Calculations with r2SCAN+D3(BJ) in the unnamed code gave the gap between filled and empty levels and defect formation energy of 12 selenium vacancies. These values are collected in the table.

```
crystal,crystal structure,defect,gap between filled and empty levels (eV),defect formation energy (eV)
Hf2SeS3,P3m1,"Se vacancy, cell of 23 atoms",0.1,4.07
Hf4TiSe10,P-3m1,"Se vacancy (site 5 of 5), cell of 44 atoms",0.0,4.06
Al4Se3S,P3m1,"Se vacancy (site 1 of 3), cell of 31 atoms",0.9,3.69
Zn4CdTeSe4,R3m,"Se vacancy (site 1 of 4), cell of 29 atoms",0.1,3.47
Ga3InSe2S2,P3m1,"Se vacancy (site 2 of 2), cell of 31 atoms",0.6,3.30
WSeS,Pm,"Se vacancy (site 2 of 4), cell of 23 atoms",0.4,3.27
WMo3Se6S2,Cm,"Se vacancy (site 5 of 6), cell of 23 atoms",0.2,3.23
MoSeS,P-6m2,"Se vacancy, cell of 23 atoms",0.4,2.94
Mo4TeSe4S3,Pm,"Se vacancy (site 1 of 4), cell of 23 atoms",0.1,2.93
Mo2SeS3,Pm,"Se vacancy, cell of 35 atoms",0.5,2.75
Bi4Te3Se3,R3m,"Se vacancy (site 1 of 3), cell of 29 atoms",0.1,2.35
Se,P3_221,"Se vacancy, cell of 26 atoms",0.3,1.43
```

No clear trend links the defect formation energy to the gap between filled and empty levels in these crystals.